## A table of lattice parameter a and degree of spin polarisation near the Fermi level for crystals of space group Fm-3m that contain ruthenium

Below are 7 crystals of space group Fm-3m that contain ruthenium. For each one the table gives the lattice parameter a and degree of spin polarisation near the Fermi level, as calculated with PBE in GPAW 26.7.0.

| crystal | a (Å) | degree of spin polarisation (%) |
|---|---|---|
| Tl3RuF6 | 9.262 | 100 |
| Ba2TaRuO6 | 8.168 | 88 |
| Sr2RuSnO6 | 8.074 | 94 |
| TaRuPb2O6 | 8.061 | 81 |
| AlRu3 | 6.080 | 9 |
| Ru3Si | 6.022 | 9 |
| Cu3Ru | 5.886 | 64 |

For lattice parameter a, the extremes are Tl3RuF6 (9.262 Å), with the largest value, and Cu3Ru (5.886 Å), with the smallest value. There is a general tendency for the degree of spin polarisation near the Fermi level to be higher in crystals whose lattice parameter a is larger. Exceptions exist. For AlRu3, the lattice parameter a is 6.080 Å and the degree of spin polarisation near the Fermi level 9 %, for Cu3Ru they are 5.886 Å and 64 %, so the lattice parameter a of AlRu3 is larger while its degree of spin polarisation near the Fermi level is lower. Of the crystals listed, 3 contain oxygen. Their mean lattice parameter a is 8.101 Å, while the others have a mean of 6.812 Å.